## Results for films that contain phosphorus: ionisation energy and band gap

This table collects ionisation energy and band gap for 7 films that contain phosphorus, all obtained from HSE06+D3(BJ) calculations in VASP. The crystal structures were relaxed beforehand with a different method, r2SCAN.

```json
[
  {"crystal": "Cd2PCl(11-20)", "crystal structure": "R3m", "film": "10.8 Å", "ionisation energy (eV)": 5.34, "band gap (eV)": 1.6},
  {"crystal": "Ga3In2As4P(11-20)", "crystal structure": "R3m", "film": "6.1 Å", "ionisation energy (eV)": 5.45, "band gap (eV)": 1.0},
  {"crystal": "In3AsPN(010)", "crystal structure": "Cm", "film": "8.1 Å", "ionisation energy (eV)": 5.61, "band gap (eV)": 1.6},
  {"crystal": "CuP2(001)", "crystal structure": "P2_1/c", "film": "13.7 Å", "ionisation energy (eV)": 5.62, "band gap (eV)": 0.4},
  {"crystal": "In2SbP(11-20)", "crystal structure": "P3m1", "film": "4.4 Å", "ionisation energy (eV)": 5.66, "band gap (eV)": 2.3},
  {"crystal": "In3P2N(11-20)", "crystal structure": "P3m1", "film": "3.9 Å", "ionisation energy (eV)": 6.01, "band gap (eV)": 2.5},
  {"crystal": "Al2GaIn2P5(11-20)", "crystal structure": "R3m", "film": "4.0 Å", "ionisation energy (eV)": 6.18, "band gap (eV)": 2.8}
]
```

The band gap is largest for Al2GaIn2P5(11-20), at 2.8 eV, and smallest for CuP2(001), at 0.4 eV. Sorting by band gap shows a tendency: a larger band gap is usually paired with a higher ionisation energy. The tendency does not hold for Cd2PCl(11-20) and CuP2(001). Although Cd2PCl(11-20) has the larger band gap, 1.6 eV against 0.4 eV, its ionisation energy of 5.34 eV is lower than the 5.62 eV of CuP2(001).